Calculated maximum atomic spin moment and maximum gap near the Fermi level of point defects in crystals that contain cadmium

In the table that follows, each of 9 point defects in crystals that contain cadmium is listed with its maximum atomic spin moment and maximum gap near the Fermi level, as calculated in VASP 6.6.1 with PBE.

```
crystal    crystal structure                                           defect  max. spin moment of an atom (μB)  max. gap near the Fermi level (eV)
CsCdF3      cubic perovskite                     Cd vacancy, cell of 39 atoms                              0.12                               3.603
MgCdSn2O6                 R3                     Mg vacancy, cell of 39 atoms                              0.14                               1.678
MgCdPCl           I2_12_12_1                Cl interstitial, cell of 33 atoms                              0.17                               1.279
CdPtF6                   R-3                       Bi-doped, cell of 32 atoms                              0.18                               1.804
MgZn4CdO6                 Cm       Zn vacancy (site 1 of 4), cell of 35 atoms                              0.22                               1.030
Al2CdTe4                 I-4       Al vacancy (site 1 of 2), cell of 34 atoms                              0.23                               0.357
MgCdO2                  P3m1                     Cd vacancy, cell of 35 atoms                              0.30                               0.975
ZnCdTe2                 P3m1   25% Mn, +2% biaxial strain in the (0001) plane                              4.25                               0.625
CdS                    I-4m2  12.5% Mn, +2% biaxial strain in the (001) plane                              4.28                               0.562
```

The maximum gap near the Fermi level ranges from 0.357 eV for the Al vacancy in Al2CdTe4 up to 3.603 eV for the Cd vacancy in CsCdF3. If we order the crystals by maximum gap near the Fermi level, the maximum atomic spin moment mostly decreases along the list, so a larger maximum gap near the Fermi level tends to come with a smaller maximum atomic spin moment. A case that runs against it is ZnCdTe2 with 25% Mn, whose maximum gap near the Fermi level of 0.625 eV exceeds the 0.357 eV of the Al vacancy in Al2CdTe4, while its maximum atomic spin moment of 4.25 μB is larger than the value for the Al vacancy in Al2CdTe4, 0.23 μB.